### Fermi velocity and density of states near the Fermi level in a set of crystals of two elements

I calculated the Fermi velocity and density of states near the Fermi level of 12 crystals of two elements with LDA in Elk 10.4.9 and list the results in the table below. The structures used here had been relaxed beforehand with PBEsol, a different method. The column of mean atomic masses reflects only the composition given by each formula, not the calculations.

```
crystal,mean Fermi velocity (×10⁵ m/s),mean atomic mass (u),DOS within 0.2 eV of the Fermi level (states/eV per atom)
Ti2Ni (antifluorite),2.02,51,1.795
ZrHf (WC type),2.96,135,0.936
IrRu (WC type),5.32,147,0.912
HfSn (R-3m),5.52,149,0.731
AgMo (Cmmm),5.65,102,0.671
NbC (zinc blende),5.33,52,0.502
GeSn2 (fluorite),9.37,103,0.393
SiGe (NiAs type),11.20,50,0.365
Al2Ru (P4/mmm),8.44,52,0.354
TaC (rock salt),9.49,96,0.318
SnS (WC type),7.06,75,0.257
ScBi (rock salt),6.34,127,0.200
```

As a rule, though not without exceptions, the crystals with a higher Fermi velocity are those whose density of states near the Fermi level is lower. An exception is found for SiGe and ScBi: the Fermi velocity of SiGe is higher (11.20 ×10⁵ m/s against 6.34 ×10⁵ m/s), yet its density of states near the Fermi level is higher (0.365 states/eV per atom against 0.200 states/eV per atom). I find the highest density of states near the Fermi level for Ti2Ni and the lowest for ScBi, at 1.795 states/eV per atom and 0.200 states/eV per atom respectively.